For 11 films with (10-10) faces, the maximum atomic spin moment and mean nearest-neighbour distance were calculated in GPAW 26.7.0 with PBEsol. The results are tabulated here.

| crystal | crystal structure | film | max. spin moment of an atom (μB) | mean nearest-neighbour distance (Å) |
|---|---|---|---|---|
| Mn3CrTe4(10-10) | P-3m1 | 7.1 Å | 3.566 | 2.72 |
| CrPtTe4(10-10) | P-3m1 | 10.3 Å | 2.748 | 2.62 |
| MnNiTe2(10-10) | P-3m1 | 13.9 Å | 3.521 | 2.61 |
| CrFeTe2(10-10) | P-3m1 | 13.9 Å | 2.938 | 2.58 |
| FePd(10-10) | NiAs type | 9.2 Å | 2.972 | 2.56 |
| CrPtSbP(10-10) | – | 7 Å, P at the surface | 2.919 | 2.55 |
| CoPdSn2(10-10) | P-3m1 | 3.4 Å | 0.985 | 2.52 |
| FeGe(10-10) | P6/mmm | 7.1 Å | 2.087 | 2.39 |
| Co2Cu(10-10) | P-3m1 | 6.4 Å | 1.808 | 2.37 |
| V3AsP2(10-10) | – | 8 Å, As at the surface | 0.437 | 2.34 |
| Fe2Si(10-10) | P-3m1 | 10.1 Å | 2.476 | 2.34 |

Where the maximum atomic spin moment is larger, the mean nearest-neighbour distance is usually larger too. FePd(10-10) runs against this: its maximum atomic spin moment is larger than that of CrPtTe4(10-10) (2.972 μB against 2.748 μB), yet its mean nearest-neighbour distance is smaller (2.56 Å against 2.62 Å). Fe2Si(10-10) and CoPdSn2(10-10) also go against the tendency. The maximum atomic spin moment of Fe2Si(10-10) is larger (2.476 μB vs. 0.985 μB), but its mean nearest-neighbour distance (2.34 Å) is smaller than that of CoPdSn2(10-10) (2.52 Å).